**Crystals of the CsCl type: lattice parameter a and elastic constant C44**

Below, 18 crystals of the CsCl type are listed together with their lattice parameter a and elastic constant C44. All values were obtained from calculations with PET-MAD-S 1.6 in UPET.

```
crystal  a (Å)  C44 (GPa)
CsI       4.60       7.01
YIn       3.76      40.95
LuMg      3.71      43.79
YAl       3.61      61.39
YCu       3.46      31.12
ZnIn      3.43       4.17
CdAu      3.35      35.22
CdAg      3.35      43.81
ZrRh      3.30      27.43
NbMo      3.23      46.91
ZrNi      3.19      13.81
ZnAg      3.15      61.00
TiZn      3.13      67.84
LiZn      3.06      44.83
ZnPd      3.03      80.72
OsSi      2.93     142.55
ZnCu      2.92      93.85
RuSi      2.91     113.39
```

A higher elastic constant C44 is in general accompanied by a smaller lattice parameter a. One departure is seen for YAl, whose elastic constant C44 of 61.39 GPa is higher than the 13.81 GPa of ZrNi, while its lattice parameter a of 3.61 Å is larger than the 3.19 Å of ZrNi. The largest lattice parameter a in the table is found for CsI (4.60 Å), the smallest for RuSi (2.91 Å).